Mean nearest-neighbour distance and surface energy across films with (010) faces

For 9 films with (010) faces, the mean nearest-neighbour distance and surface energy were calculated with PBE using VASP 6.6.1, and the results are collected below.

| crystal | crystal structure | film | mean nearest-neighbour distance (Å) | surface energy (J/m²) |
|---|---|---|---|---|
| TiSnPb2O6(010) | Amm2 | 16.0 Å | 2.04 | 0.5 |
| Nb2O5(010) | Pmmn | 13.0 Å | 1.87 | 0.6 |
| Ru2AsP(010) | Pmc2_1 | 19.5 Å | 2.30 | 1.9 |
| FeCo(010) | Cmme | 8.1 Å | 2.41 | 2.3 |
| GaAlSb2(010) | Cm | 6.6 Å | 2.69 | 0.5 |
| Ba3Cd2Sb4(010) | C2/m | 7.4 Å | 3.03 | 0.5 |
| W2Mo(010) | Cmmm | 9.5 Å | 2.67 | 3.6 |
| GaAl3N4(010) | Cm | 7.9 Å | 1.86 | 2.1 |
| ZrCS(010) | C2/m | 7.2 Å | 1.93 | 1.2 |

Knowing the surface energy of a crystal in this table tells you little about its mean nearest-neighbour distance.